## Density and lattice parameter a of crystals of space group P-4m2 that contain germanium

Calculated values of density and lattice parameter a are given for 9 crystals of space group P-4m2 that contain germanium. The calculations used PBE in SIESTA. The mean atomic mass column follows directly from each formula and was not calculated. Volumes from PBE tend to be a little larger than measured ones, which makes densities slightly low.

| crystal | density (g/cm³) | a (Å) | mean atomic mass (u) |
|---|---|---|---|
| Si3Ge | 3.0 | 3.9376 | 39 |
| Y3SiGeF | 4.5 | 3.9456 | 64 |
| Li4Cu2GeSb | 4.9 | 4.3468 | 44 |
| Y3Ge2F | 4.9 | 3.9862 | 72 |
| GeSn3 | 5.3 | 4.5732 | 107 |
| GeSn3O8 | 5.5 | 4.0490 | 46 |
| HfGeO4 | 7.9 | 3.4786 | 53 |
| Ti2Pt2SiGe | 9.2 | 4.2074 | 98 |
| NiPd2IrGe2 | 11.2 | 3.7294 | 102 |

Sorting by lattice parameter a does not bring the mean atomic mass into any clear order. The largest lattice parameter a belongs to GeSn3 and the smallest lattice parameter a to HfGeO4.